Ionisation energy, band gap and electron affinity for a set of films that contain copper

For 17 films that contain copper, the ionisation energy, band gap and electron affinity were calculated with the unnamed code at the HSE06 level and are given in the table. The calculations used crystal structures relaxed with PBEsol.

\begin{tabular}{lrrrrr}
\hline
crystal & crystal structure & film & ionisation energy (eV) & band gap (eV) & electron affinity (eV) \\
\hline
LiCuBrCl(11-20) & P3m1 & 11.6 Å & 6.6 & 4.008 & 2.586 \\
Ba2CuP2O8(001) & – & 13 Å, O at the surface & 6.7 & 3.671 & 3.042 \\
Ba2Cu2O3(100) & – & 13 Å, Ba at the surface & 4.5 & 3.270 & 1.204 \\
BaSrCu2O3(100) & – & 13 Å, Sr at the surface & 4.9 & 3.165 & 1.713 \\
CuCl(110) & zinc blende & 7.5 Å & 6.5 & 3.156 & 3.298 \\
BaCaCu2O3(100) & – & 13 Å, Ca at the surface & 5.0 & 3.050 & 1.988 \\
CuAgI2(11-20) & P3m1 & 10.8 Å & 5.9 & 2.713 & 3.176 \\
BaCu2PbO3(100) & – & 13 Å, Pb at the surface & 5.1 & 1.980 & 3.142 \\
Cu2O(111) & Pn-3m & 9.8 Å & 5.4 & 1.894 & 3.555 \\
GaCuSe2(110) & I-42d & 17.7 Å & 5.7 & 1.811 & 3.933 \\
ScIn2Cu3O6(010) & C2/m & 9.8 Å & 4.9 & 1.781 & 3.117 \\
In2CuAgS4(100) & I-4 & 5.6 Å & 5.7 & 1.654 & 4.031 \\
Cu4SeO(110) & P-43m & 6.6 Å & 5.8 & 1.648 & 4.157 \\
Ba2CuP2S2O6(001) & – & 13 Å, S at the surface & 7.2 & 1.349 & 5.805 \\
Cs2NbCuSe4(100) & Fddd & 5.7 Å & 4.4 & 1.226 & 3.137 \\
CdCu2SiTe4(100) & I-42m & 15.2 Å & 5.8 & 1.102 & 4.660 \\
GaCuO2(100) & Pna2\_1 & 13.3 Å & 5.7 & 1.032 & 4.630 \\
\hline
\end{tabular}

Crystals with a larger electron affinity mostly have a smaller band gap. One exception is GaCuSe2(110). Its electron affinity is larger than that of Cs2NbCuSe4(100) (3.933 eV against 3.137 eV), but its band gap, 1.811 eV, is larger than that of Cs2NbCuSe4(100), 1.226 eV. CuCl(110) and ScIn2Cu3O6(010) form another exception. Although CuCl(110) has a larger electron affinity than ScIn2Cu3O6(010) (3.298 eV and 3.117 eV), the band gap of CuCl(110) (3.156 eV) is larger than that of ScIn2Cu3O6(010) (1.781 eV). The electron affinity of CuAgI2(11-20) is 3.176 eV and that of Cs2NbCuSe4(100) is 3.137 eV, almost equal. Their band gaps differ clearly, 2.713 eV against 1.226 eV.